For each of 16 crystals that contain hafnium, we calculated the density, elastic constant C12 and mean nearest-neighbour distance with MACE-MPA-0, using MACE 0.3.16.

```
crystal             structure  density (g/cm³)  C12 (GPa)  mean nearest-neighbour distance (Å)
HfCr2WN4                 P3m1             11.1      156.0                               2.1143
HfGe2SnO6                P4/m              6.9      129.4                               2.1365
La4Zr2HfO12               R-3              6.9      134.1                               2.1562
Hf2Ag2O5               P4/mmm              8.0      541.5                               2.1851
CaHfO3       cubic perovskite              6.4       80.6                               2.2213
HfTa2MoC4                 R3m             12.6      207.1                               2.2289
ZrHf2Nb2N5               R-3m             10.2      193.0                               2.2366
Zr3HfW2N6               P-3m1             10.8      151.3                               2.2439
Ba3Hf2TaO9             P4/mmm              8.3       88.5                               2.2552
Hf2CO                    R-3m             13.1      145.1                               2.2660
Hf5NbC3N3                P3m1             12.4      166.9                               2.2701
Zr5Hf3N8                 P3m1              9.5      135.0                               2.2827
Zr2Hf2CN3               P-3m1             10.0      150.6                               2.3017
Zr3Hf2C5                 R-3m              8.8      147.9                               2.3418
HfSn3Se8                I-42m              6.2       65.0                               2.6772
HfWTe8                   P422              7.6       25.5                               2.8605
```

Crystals with a higher density tend to have a higher elastic constant C12 as well, though not without exceptions. Compare Hf2CO and Hf2Ag2O5. The density of Hf2CO (13.1 g/cm³) is higher than that of Hf2Ag2O5 (8.0 g/cm³), but the elastic constant C12 of Hf2CO (145.1 GPa) is lower than that of Hf2Ag2O5 (541.5 GPa).